### Crystals of space group P6_3mc: formation energy, mean nearest-neighbour distance and density

With PET-OMat-S+D3(BJ) in UPET 0.3.1, we calculate the formation energy, mean nearest-neighbour distance and density of 10 crystals of space group P6_3mc and list them below. The column of mean atomic mass needs no calculation. We read it off the formula.

\begin{tabular}{lrrrr}
\hline
crystal & formation energy (eV/atom) & mean nearest-neighbour distance (Å) & density (g/cm³) & mean atomic mass (u) \\
\hline
SiPbC2 & 0.815 & 1.97 & 7.66 & 64.83 \\
GaInTe2 & -0.281 & 2.70 & 5.61 & 109.94 \\
MoTeSe & -0.461 & 2.60 & 7.68 & 100.84 \\
WSe2 & -0.553 & 2.54 & 9.46 & 113.93 \\
MoTeS & -0.607 & 2.52 & 6.97 & 85.20 \\
GaInS2 & -0.630 & 2.45 & 4.33 & 62.17 \\
MgCd2Se3 & -0.773 & 2.61 & 4.85 & 81.01 \\
MoSeS & -0.844 & 2.44 & 6.19 & 68.99 \\
ZnS & -0.874 & 2.33 & 4.16 & 48.72 \\
CsHgBr3 & -1.260 & 3.05 & 5.36 & 114.64 \\
\hline
\end{tabular}

The mean nearest-neighbour distance is largest for CsHgBr3 and smallest for SiPbC2: 3.05 Å against 1.97 Å. Crystals with a higher mean atomic mass mostly have a larger mean nearest-neighbour distance as well.

Compare WSe2 and MgCd2Se3. The mean atomic mass of WSe2 is higher, 113.93 u against 81.01 u, but its mean nearest-neighbour distance is smaller: 2.54 Å against 2.61 Å. With a mean atomic mass of 113.93 u for WSe2 and 114.64 u for CsHgBr3, the two are close. Their mean nearest-neighbour distance is not: 2.54 Å and 3.05 Å.